Calculated defect formation energy and maximum gap near the Fermi level of point defects in crystals that contain yttrium

The table lists the defect formation energy and maximum gap near the Fermi level of 12 point defects in crystals that contain yttrium, calculated with PBEsol in SIESTA.

\begin{tabular}{lrrrr}
\hline
crystal & crystal structure & defect & defect formation energy (eV) & max. gap near the Fermi level (eV) \\
\hline
LaYTa2O8 & P2 & O interstitial, cell of 25 atoms & 0.76 & 3.69 \\
LaLuY2O6 & P3m1 & O vacancy (next to 3 La, 6 O and 3 Y), cell of 29 atoms & 6.88 & 2.44 \\
Cs2YAgBr6 & Fm-3m & Cs interstitial, cell of 31 atoms & 1.21 & 2.92 \\
YScInN3 & Imm2 & Sc-on-Y antisite, cell of 30 atoms & -0.39 & 1.08 \\
Y3Al2InN6 & P31m & N interstitial, cell of 37 atoms & 1.13 & 0.57 \\
La5YO9 & P3m1 & O vacancy (site 2 of 9), cell of 44 atoms & 6.82 & 2.90 \\
YSc3InN5 & R3m & H interstitial, cell of 31 atoms & 0.61 & 0.41 \\
YSc2InN4 & I-4m2 & In vacancy, cell of 31 atoms & 4.56 & 0.62 \\
Y2TaNbO8 & C2 & O interstitial, cell of 25 atoms & 1.17 & 3.17 \\
LaYO3 & C2/m & O vacancy (site 1 of 3), cell of 29 atoms & 6.91 & 2.89 \\
YNbO4 & P2/c & O vacancy (3-fold site), cell of 23 atoms & 6.46 & 2.71 \\
LaYAl2O6 & R32 & Y-on-La antisite, cell of 40 atoms & -0.03 & 4.65 \\
\hline
\end{tabular}

No clear link between the defect formation energy and the maximum gap near the Fermi level can be seen here. For the 7 crystals that contain oxygen, the mean defect formation energy is 4.14 eV. The remaining crystals give 1.42 eV. We treat the defects as neutral. Their energies refer to exchange of atoms with the pure elements.